This page gathers density of states near the Fermi level and work function for 12 films with (100) faces. None of these numbers are measured. They come from PBEsol calculations run in GPAW. The geometries come from an earlier relaxation with PBE.

| crystal | crystal structure | film | DOS within 0.2 eV of the Fermi level (states/eV per atom) | work function (eV) |
|---|---|---|---|---|
| Li2Ag5(100) | C2/m | 9.6 Å | 0.304 | 3.9 |
| PdBi2(100) | I4/mmm | 5.0 Å | 0.576 | 4.1 |
| TiRuO4(100) | Cmmm | 6.5 Å | 0.611 | 5.9 |
| Ge2Sn3(100) | P4/mbm | 4.0 Å | 0.448 | 4.5 |
| VO2(100) | P4_2/mnm | 6.9 Å | 0.441 | 5.8 |
| TaVSe4(100) | Cmmm | 8.7 Å | 0.543 | 5.2 |
| NiGe(100) | Pnma | 10.8 Å | 0.465 | 4.7 |
| TiAl4(100) | C2/m | 10.9 Å | 0.545 | 4.4 |
| ZnAuGe2(100) | Pmn2_1 | 8.0 Å | 0.337 | 4.6 |
| HfPtGe2(100) | Pmn2_1 | 7.7 Å | 0.675 | 4.4 |
| CoPdSi2(100) | P2_1 | 13.9 Å | 0.493 | 4.7 |
| LiYAlSi2(100) | Imm2 | 4.0 Å | 0.559 | 3.5 |

Knowing the work function of one of these crystals tells you little about its density of states near the Fermi level. TiRuO4(100) comes out on top in work function, at 5.9 eV, while LiYAlSi2(100) sits at the bottom with 3.5 eV.